Crystals of four elements compared by minimum direct gaps

Calculations with LDA (VWN) in FLEUR MaX-R8.1 supplied the minimum direct gaps for the 19 crystals of four elements listed here. Relaxation of the crystal structures preceded these calculations and was carried out with PBE+D3(BJ). The mean atomic mass in the table is not a result of the calculations. It follows directly from the chemical formula.

```
crystal              minimum direct gap (eV)  mean atomic mass (u)
BiSbTe2Se (R3m)                         0.16                132.98
Bi2TeSeS (R3m)                          0.69                131.32
InBiTeSe2 (R3m)                         0.42                121.87
CuBiI2Br2 (P2/m)                        0.28                114.36
LaYGeI2 (R3m)                           0.36                110.85
InSbTeSe2 (R3m)                         0.90                104.42
LaBiSe2Cl2 (P4mm)                       1.27                 96.12
WMoSe3S (Cm)                            1.24                 91.46
ScSbTeSe2 (P2/m)                        0.85                 90.45
Na2Tl2Br2O (I4/mmm)                     0.65                 90.08
AlSbTeSe2 (R3m)                         0.45                 86.86
LaBiS2O (P4/nmm)                        0.82                 85.60
WMoTeS3 (P3m1)                          0.85                 83.93
WMoSe2S2 (P3m1)                         1.45                 83.64
GaInSeS (P-6m2)                         0.42                 73.89
SiPbCS (R3m)                            0.42                 69.84
Ga4TeSeS2 (P3m1)                        0.20                 68.70
K4SrSe2F2 (P4/mmm)                      1.15                 48.88
Ti2BrN2Cl (Pmm2)                        0.50                 39.85
```

Of all the entries, WMoSe2S2 shows the largest minimum direct gap and BiSbTe2Se the smallest: 1.45 eV against 0.16 eV. In this table, the mean atomic mass and the minimum direct gap show no clear relation to each other.